# Results for point defects in crystals that contain tantalum: defect formation energy and maximum shift of a host atom

Listed below are 10 point defects in crystals that contain tantalum together with their defect formation energy and maximum shift of a host atom. These quantities were computed with PBEsol, and the calculations were run in VASP.

| crystal | crystal structure | defect | defect formation energy (eV) | max. shift of a host atom (Å) |
|---|---|---|---|---|
| YTaSi2O8 | I-4 | Si vacancy (site 1 of 2), cell of 23 atoms | 13.841 | 0.307 |
| TaCrO4 | Cmmm | O vacancy (next to 2 Cr and 1 Ta), cell of 23 atoms | 5.115 | 0.278 |
| YTaO4 | P2/c | H interstitial, cell of 25 atoms | 2.113 | 0.189 |
| LaTaSi2O8 | I-4m2 | O vacancy (site 1 of 2), cell of 35 atoms | 5.510 | 0.177 |
| K3Ta2NbO9 | P4/mmm | O vacancy (site 2 of 4), cell of 29 atoms | 5.604 | 0.167 |
| TaNbC2 | P-6m2 | Ta vacancy, cell of 31 atoms | 4.943 | 0.108 |
| TaAl2C2 | P6_3/mmc | Al-on-Ta antisite, cell of 40 atoms | 1.389 | 0.051 |
| TaRuSb | half-Heusler | Sb-on-Ta antisite, cell of 24 atoms | 1.281 | 0.050 |
| TiTaRu2 | P4/mmm | Ti-on-Ta antisite, cell of 32 atoms | -0.957 | 0.044 |
| HfTaC2 | P4/mmm | Hf-on-Ta antisite, cell of 32 atoms | -0.795 | 0.034 |

- The table shows a tendency for the defect formation energy to increase along with the maximum shift of a host atom, such that crystals with a larger maximum shift of a host atom mostly have a higher defect formation energy.
- The O vacancy in TaCrO4 and the O vacancy in K3Ta2NbO9 do not follow the tendency. The maximum shift of a host atom is 0.278 Å for the O vacancy in TaCrO4 and 0.167 Å for the O vacancy in K3Ta2NbO9, so larger for the O vacancy in TaCrO4, while the defect formation energy of the O vacancy in TaCrO4 (5.115 eV) is lower than that of the O vacancy in K3Ta2NbO9 (5.604 eV).
- The values of the maximum shift of a host atom span the interval between 0.034 Å, found for the Hf-on-Ta antisite in HfTaC2, and 0.307 Å, found for the Si vacancy in YTaSi2O8.

The defects are neutral, and their energies correspond to the exchange of atoms with the elements in their pure form.